## The density of states near the Fermi level and work function of films with (010) faces that contain nitrogen

The table lists the density of states near the Fermi level and work function of 7 films with (010) faces that contain nitrogen, all calculated with PBE in CP2K. All calculations start from structures that had been relaxed with PBEsol.

```
crystal       crystal structure    film  DOS within 0.2 eV of the Fermi level (states/eV per atom)  work function (eV)
HfTi2N3(010)               C2/c   9.2 Å                                                        0.4               2.897
ZrHfN2(010)                C2/m   6.4 Å                                                        0.4               3.131
Zr4CN3(010)                C2/m   6.4 Å                                                        0.6               3.368
Hf4CN(010)                 Cmmm  11.3 Å                                                        0.7               3.376
HfTiN(010)                 Cmmm   3.7 Å                                                        1.0               3.702
Nb2WCN2(010)               Amm2   5.9 Å                                                        0.5               4.193
Ta3CN2(010)                Imm2  13.5 Å                                                        0.4               4.741
```

The density of states near the Fermi level does not follow the work function in any clear way within this set.